For 10 point defects in crystals that contain nitrogen, the distance to the site's neighbours, maximum gap near the Fermi level and change in volume per atom were calculated with PBEsol, using the unnamed code. The results are collected in the following table.

| crystal | crystal structure | defect | mean distance to neighbours (Å) | max. gap near the Fermi level (eV) | change in volume (%) |
|---|---|---|---|---|---|
| Si2GeN4 | Pm | C-doped, cell of 28 atoms | 1.823 | 2.503 | 1.28 |
| Ge3N4 | P6_3/m | 4.17% Ni | 1.856 | 0.792 | 0.29 |
| ZnSiN2 | R3m | C-doped, cell of 28 atoms | 1.903 | 1.314 | 0.06 |
| ScAlN2 | Cm | Si-doped, cell of 36 atoms | 2.002 | 0.765 | −0.70 |
| Ta3N5 | Cmcm | 16.7% Sn | 2.174 | 1.429 | 2.36 |
| AlN | zinc blende | Te-doped, cell of 54 atoms | 2.190 | 1.570 | 2.40 |
| PtN2 | Pa-3 | Cd-doped, cell of 48 atoms | 2.194 | 0.807 | 1.48 |
| CdCN2 | R-3m | 25% Ga | 2.235 | 0.780 | −3.99 |
| BaHfN2 | P4/nmm | In-doped, cell of 32 atoms | 2.259 | 1.509 | 0.35 |
| Sc3Ga2InN6 | Cm | Hg-doped, cell of 48 atoms | 2.370 | 1.269 | 0.52 |

The change in volume per atom and the maximum gap near the Fermi level went largely together: a larger change in volume per atom usually came with a larger maximum gap near the Fermi level. This did not hold for Cd-doped PtN2 and In-doped BaHfN2. The change in volume per atom of Cd-doped PtN2 was larger (1.48 % against 0.35 %), while its maximum gap near the Fermi level was smaller (0.807 eV against 1.509 eV). The values of the maximum gap near the Fermi level spanned the range between Si-doped ScAlN2, with 0.765 eV, and C-doped Si2GeN4, with 2.503 eV.